We collect here the defect formation energy and maximum shift of a host atom of 14 point defects in crystals that contain niobium. PET-OMat-S calculations in UPET provide every value.

```
crystal     crystal structure                                                                      defect  defect formation energy (eV)  max. shift of a host atom (Å)
TiNbMoSi6                  P2                                         Mo-on-Ti antisite, cell of 36 atoms                         0.355                            0.0
Nb2AsC               P6_3/mmc                                                As vacancy, cell of 31 atoms                         1.811                            0.0
TaNbCo6                P4/mmm                        Co vacancy (next to 8 Co and 4 Nb), cell of 31 atoms                         1.771                            0.1
Ta2NbC3                 P-3m1                                                Nb vacancy, cell of 23 atoms                         3.755                            0.1
Nb2VSi6                  C222             V-on-Si antisite (next to 2 Nb, 5 Si and 3 V), cell of 36 atoms                         1.168                            0.1
HfTiNb2N4                Pmm2                                                Ti vacancy, cell of 31 atoms                         3.636                            0.1
TiTa2NbCo8               P3m1                                  Co vacancy (site 3 of 4), cell of 35 atoms                         1.825                            0.1
NbPt2Si3               Pmc2_1                  Si vacancy (next to 1 Nb, 5 Pt and 2 Si), cell of 23 atoms                         2.195                            0.1
NbRe3Te4S4                R3m                                          S-on-Re antisite, cell of 24 atoms                         3.092                            0.2
TiNbGe4                  Amm2                                            C interstitial, cell of 31 atoms                         2.728                            0.2
NbFeSb           half-Heusler                                         Sb-on-Fe antisite, cell of 24 atoms                         7.128                            0.3
ZrNb3C4                  R-3m                                            C interstitial, cell of 33 atoms                         4.285                            0.4
LaNbO4                 I4_1/a                                           Ar interstitial, cell of 25 atoms                         4.696                            0.6
TaNbN2                  P-3m1  B interstitial, +1.2% biaxial strain in the (0001) plane, cell of 33 atoms                         3.950                            1.5
```

The defect formation energy ranges from 0.355 eV for the Mo-on-Ti antisite in TiNbMoSi6 to 7.128 eV for the Sb-on-Fe antisite in NbFeSb. The maximum shift of a host atom and the defect formation energy mostly rise together in this table. One exception involves the C interstitial in TiNbGe4 and the Nb vacancy in Ta2NbC3. Although the C interstitial in TiNbGe4 has the larger maximum shift of a host atom, with 0.2 Å against 0.1 Å, its defect formation energy of 2.728 eV is lower than that of the Nb vacancy in Ta2NbC3, 3.755 eV. The 3 crystals that contain silicon have a mean defect formation energy of 1.239 eV, the others one of 3.516 eV. The calculations treat the defects as neutral and take the pure elements as the source and sink of exchanged atoms.